# A table of crystals that contain nitrogen with their volume per atom and formation energy

Let us work through a set of 6 crystals that contain nitrogen. Their volume per atom and formation energy were calculated with VASP at the optB86b-vdW level and are listed below. Note the difference in kind here: the mean atomic mass comes from the formula alone, not from the calculations.

| crystal | structure | volume per atom (Å³) | formation energy (eV/atom) | mean atomic mass (u) |
|---|---|---|---|---|
| NbW2CN2 | P3m1 | 10.56 | -0.5891 | 83.4 |
| Ge2N2O | Cmc2_1 | 13.82 | -0.6603 | 37.9 |
| YScIn2N4 | Pmm2 | 12.88 | -0.9395 | 52.4 |
| TiSi2GeN4O2 | P1 | 13.59 | -1.4793 | 26.5 |
| Zr4CN3 | C2/m | 12.24 | -1.7729 | 52.4 |
| Hf4CN3 | C2/m | 11.75 | -1.7999 | 96.0 |

Here the two properties run against each other: where the mean atomic mass is higher, the volume per atom is usually smaller. A departure from this is found for Ge2N2O and TiSi2GeN4O2. Although the mean atomic mass of Ge2N2O is higher (37.9 u versus 26.5 u), its volume per atom is larger (13.82 Å³ versus 13.59 Å³). Reading down the volume per atom column, Ge2N2O has the largest value at 13.82 Å³, and NbW2CN2 has the smallest at 10.56 Å³.

Whether every crystal here can actually be made is not something these calculations show. Some of them are known only on paper.